The table lists 13 crystals that contain lanthanum with their Debye temperature, band gap and formation energy. All values were calculated with PBE in the unnamed code.

| crystal | structure | elastic Debye temperature (K) | band gap (eV) | formation energy (eV/atom) |
|---|---|---|---|---|
| La2MgIn9 | P-3m1 | 206 | 0.000 | -0.3159 |
| La4MgZn3 | Im-3m | 219 | 0.000 | -0.2441 |
| LaAl3Pt | I4mm | 311 | 0.000 | -0.8570 |
| LaAl3Pd | I4mm | 341 | 0.000 | -0.7138 |
| LaZnSbO | P4/nmm | 215 | 0.000 | -1.7448 |
| LaZr2CuO6 | P4/mmm | 397 | 0.752 | -2.7314 |
| KLaSn2O6 | Fm-3m | 517 | 1.123 | -1.9853 |
| La2NiSnO6 | P2_1/c | 403 | 1.167 | -2.3430 |
| SrLa2O4 | Cmcm | 258 | 2.802 | -3.1413 |
| La2YAl3O9 | P4/mmm | 689 | 3.225 | -3.2317 |
| La2ZrHfO7 | Imma | 479 | 4.080 | -3.5122 |
| LaYAl2O6 | Imm2 | 625 | 4.185 | -3.2610 |
| LaSc2GaO6 | R3 | 500 | 4.296 | -3.0263 |

The band gap mostly rises with the Debye temperature. Crystals with a higher Debye temperature usually show a larger band gap. Against the trend, the band gap of LaZr2CuO6 is smaller than that of SrLa2O4, at 0.752 eV against 2.802 eV. This holds although the Debye temperature of LaZr2CuO6 is higher, at 397 K against 258 K.

Likewise, La2YAl3O9 runs against the tendency when compared with LaSc2GaO6. Its Debye temperature of 689 K is higher than the 500 K of LaSc2GaO6. Its band gap of 3.225 eV is smaller than the 4.296 eV of LaSc2GaO6. La2YAl3O9 has the highest Debye temperature, with 689 K. La2MgIn9 has the lowest, with 206 K.